Table of minimum direct gaps for crystals that contain sulfur

For 11 crystals that contain sulfur the minimum direct gaps were computed with PBE, using CP2K, and the results are listed below. Before these calculations, the structures had been relaxed with a different method, rev-vdW-DF2. Keep in mind that the average atomic mass is simply worked out from the formula and involves no calculation of the crystal.

```
crystal	minimum direct gap (eV)	mean atomic mass (u)
WMoSeS3 (P3m1)	1.6	75.8
TiPtS4 (P2/m)	0.5	61.9
TiPbSO2 (Pmm2)	1.1	63.8
MnPS3 (C2/m)	1.3	36.4
ZrSnS4 (P3m1)	1.6	56.4
BiSbS3 (P3m1)	0.6	85.4
GeSnS2 (P4mm)	0.6	63.9
Sn2SeS (Pmc2_1)	0.8	87.1
WMo3Te4S4 (Pm)	1.0	92.5
ZrTiS4 (P3m1)	0.5	44.6
PbSnS2 (Pmn2_1)	1.0	97.5
```

Compare TiPbSO2 with GeSnS2: the mean atomic mass is 63.8 u versus 63.9 u, nearly equal, but the minimum direct gap is 1.1 eV versus 0.6 eV. In this table there is no clear relation between the mean atomic mass and the minimum direct gap. The 3 crystals that contain titanium have a mean minimum direct gap of 0.7 eV, while the rest average 1.1 eV. Keep in mind that these results say nothing about whether each crystal can be made. Some of them exist only on paper.